The table below gives the calculated volume per atom and density of 10 crystals of space group I4/mmm that contain nitrogen, obtained with PET-OMat-S in UPET 0.3.1. The mean atomic mass column is derived from the formula and is not a result of the runs.

```
crystal     mean atomic mass (u)  volume per atom (Å³)  density (g/cm³)
LiCu2N2                    32.41                  9.62            5.592
ZrTi2N3                    38.16                 10.61            5.974
Y2Sc3N5                    38.27                 12.91            4.922
TiNb2CN2                   45.62                 10.89            6.957
Hf2Ti3N5                   57.06                 10.57            8.968
ZrHf2Ti2N5                 61.40                 11.08            9.203
TaNb4N5                    62.26                 11.04            9.361
Hf2Nb2CrN5                 66.48                 10.97           10.061
HfNb2CN2                   67.39                 11.50            9.727
Hf5CN4                     96.05                 11.84           13.472
```

The density ranges from 4.922 g/cm³ for Y2Sc3N5 to 13.472 g/cm³ for Hf5CN4. In most cases a crystal with a higher density also has a higher mean atomic mass.

Compare LiCu2N2 and Y2Sc3N5: 5.592 g/cm³ against 4.922 g/cm³ for the density, but 32.41 u against 38.27 u for the mean atomic mass, so the mean atomic mass of LiCu2N2 is lower despite its higher density. More room per atom explains it: Y2Sc3N5 has 12.91 Å³ and LiCu2N2 only 9.62 Å³, so Y2Sc3N5 is less dense in spite of its heavier atoms. The mean density is 10.286 g/cm³ for the 5 crystals that contain hafnium and 6.561 g/cm³ for the others. These calculations say nothing about whether every crystal here can be made, and some are known only on paper.